### Calculated Young's modulus, Poisson's ratio, volume per atom and bulk modulus of crystals of three elements

The table below collects the Young's modulus, Poisson's ratio, volume per atom and bulk modulus of 18 crystals of three elements, all of which were calculated with PET-OMat-S+D3(BJ) in UPET 0.3.1.

| crystal | Young's modulus (GPa) | Poisson's ratio | volume per atom (Å³) | bulk modulus (GPa) |
|---|---|---|---|---|
| Ge3Sn3N8 (R3) | 137.9 | 0.3087 | 13.2 | 120.2 |
| Cd4TeS3 (P-4m2) | 37.8 | 0.3815 | 27.4 | 53.2 |
| ZrHfS4 (P3m1) | 62.5 | 0.2405 | 21.9 | 40.1 |
| TaBiBr8 (P2/m) | 17.3 | 0.2879 | 32.0 | 13.6 |
| Zn3TeSe2 (I-4m2) | 63.9 | 0.3137 | 24.5 | 57.1 |
| HfSn2S6 (C2/m) | 58.5 | 0.2525 | 22.4 | 39.4 |
| ZnHgSe2 (Cm) | 48.4 | 0.3489 | 25.9 | 53.4 |
| In4SeS3 (P3m1) | 39.6 | 0.2828 | 27.1 | 30.4 |
| InAgBr4 (P2_1/c) | 23.2 | 0.3571 | 28.8 | 27.0 |
| K4SeS (P4/mmm) | 21.8 | 0.3213 | 34.8 | 20.4 |
| Sc5InN6 (P4/mmm) | 343.4 | 0.2100 | 11.5 | 197.3 |
| MgZrN2 (R-3m) | 318.1 | 0.2144 | 11.3 | 185.6 |
| Ga8TeSe7 (P3m1) | 44.7 | 0.2557 | 25.2 | 30.5 |
| Be2IBr3 (Cm) | 14.6 | 0.2570 | 28.5 | 10.0 |
| Rb2ICl (P4/mmm) | 19.7 | 0.2923 | 36.1 | 15.8 |
| TiSn2S6 (C2/m) | 58.7 | 0.2533 | 21.3 | 39.7 |
| Sc3Al2N5 (Immm) | 387.4 | 0.2125 | 10.1 | 224.6 |
| Al3SbAs2 (P3m1) | 89.2 | 0.2742 | 24.8 | 65.3 |

On the whole, crystals with a higher Young's modulus tend to have a smaller volume per atom, although the tendency is not without exceptions. An exception can be seen in K4SeS compared with Be2IBr3, since K4SeS has a higher Young's modulus (21.8 GPa as opposed to 14.6 GPa) but a larger volume per atom (34.8 Å³ as opposed to 28.5 Å³). Of all the crystals listed, Rb2ICl shows the largest volume per atom (36.1 Å³), while the smallest volume per atom belongs to Sc3Al2N5 (10.1 Å³). The mean volume per atom is 11.5 Å³ among the 4 crystals that contain nitrogen and 27.2 Å³ among those that do not.